## Crystals of space group R-3m that contain nitrogen: density, band gap and mean nearest-neighbour distance

The density, band gap and mean nearest-neighbour distance given here for 9 crystals of space group R-3m that contain nitrogen came from PBE calculations run in CP2K.

| crystal | density (g/cm³) | band gap (eV) | mean nearest-neighbour distance (Å) |
|---|---|---|---|
| ScAl2InN4 | 5.392 | 1.481 | 2.1424 |
| YIn3N4 | 7.437 | 0.418 | 2.3895 |
| GaAlN2 | 5.666 | 2.054 | 2.0740 |
| LiNbN2 | 5.010 | 0.915 | 2.1551 |
| ZrHf4N5 | 12.393 | 0.000 | 2.2552 |
| CaCN2 | 2.225 | 3.567 | 1.5509 |
| Hf4CN3 | 13.482 | 0.000 | 2.2659 |
| TaAgN2 | 10.307 | 0.989 | 2.2349 |
| Sc2GaInN4 | 5.962 | 1.721 | 2.2422 |

- Where the mean nearest-neighbour distance was larger, the band gap was mostly smaller.
- Sc2GaInN4 and LiNbN2 did not fit this. The mean nearest-neighbour distance of Sc2GaInN4 was larger (2.2422 Å against 2.1551 Å), but its band gap, 1.721 eV, was larger than the 0.915 eV of LiNbN2.
- A close match in mean nearest-neighbour distance (2.2552 Å for ZrHf4N5, 2.2422 Å for Sc2GaInN4) did not carry over to the band gap, which was 0.000 eV and 1.721 eV respectively.

With PBE, volumes usually came out slightly above measured values, and densities slightly below.